I ran G0W0+BSE calculations in VASP for 8 crystals of four elements. The table gives their exciton binding energy, energy of the first bright exciton and refractive index at 589 nm with excitons. The structures were not relaxed with the method used here. That step was done with HSE06. The mean atomic mass was not calculated. It is read off from the formula of each crystal.

```
crystal     structure  mean atomic mass (u)  binding energy of the lowest direct exciton (eV)  first bright exciton (eV)  refractive index at 589 nm, with excitons
BaSnPbO4       Cmc2_1                  75.3                                               0.6                        4.2                                       2.31
Ca2Ti2SO5        Fmm2                  28.8                                               0.8                        4.2                                       2.11
Sc3In3WO12         R3                  45.0                                               0.9                        4.4                                       2.28
BaZrAl2O6         R32                  37.9                                               0.6                        4.4                                       2.12
Sc3Ga3WO12         R3                  37.9                                               1.0                        4.7                                       2.25
Li8TiSnO8        Amm2                  19.4                                               1.5                        4.8                                       1.78
Li8GeSnO8        Amm2                  20.8                                               1.3                        4.9                                       1.74
Zr2SiGeO8       I-4m2                  34.3                                               1.0                        6.2                                       1.98
```

Crystals with a larger exciton binding energy mostly have a higher energy of the first bright exciton as well. It is a tendency, not a strict rule. Against this, Li8TiSnO8 has a larger exciton binding energy than Zr2SiGeO8 (1.5 eV against 1.0 eV). Its energy of the first bright exciton, 4.8 eV, is lower than that of Zr2SiGeO8, 6.2 eV.